**Crystals of space group R3m and their calculated formation energy and mean nearest-neighbour distance**

Calculations with r2SCAN in VASP supply the formation energy and mean nearest-neighbour distance of the 14 crystals of space group R3m shown below. The values of mean atomic mass are taken from the formula of each crystal and were not calculated.

| crystal | formation energy (eV/atom) | mean nearest-neighbour distance (Å) | mean atomic mass (u) |
|---|---|---|---|
| Sc3AlInN5 | −1.54 | 2.208 | 34.67 |
| Ge2Sn5Pb3 | 0.17 | 2.790 | 136.04 |
| Al3In2P5 | −0.57 | 2.398 | 46.55 |
| LiNO3 | −0.93 | 1.406 | 13.79 |
| Ga2In3Sb3As2 | −0.21 | 2.664 | 99.90 |
| BiAs | −0.03 | 2.817 | 141.95 |
| MgAlGaSe4 | −0.91 | 2.472 | 62.41 |
| CoNi2Ru2Si10 | −0.35 | 2.324 | 43.95 |
| Al2In5Sb2As5 | −0.36 | 2.593 | 89.01 |
| AuBiTeSe | −0.10 | 2.918 | 153.13 |
| SiSn2Pb | 0.20 | 2.687 | 118.18 |
| Ga2SbP | −0.28 | 2.437 | 73.05 |
| Al3B2Sb3As2 | 0.08 | 2.370 | 61.77 |
| In4SbP2N | −0.07 | 2.443 | 82.12 |

Taken as a whole, the table shows a larger mean nearest-neighbour distance for crystals whose mean atomic mass is higher. An exception is found in Ga2SbP and MgAlGaSe4. The mean atomic mass of Ga2SbP is higher (73.05 u against 62.41 u), but its mean nearest-neighbour distance, at 2.437 Å, is smaller than that of MgAlGaSe4, at 2.472 Å. At the upper end of the range in mean nearest-neighbour distance stands AuBiTeSe, with 2.918 Å. At the lower end stands LiNO3, with 1.406 Å.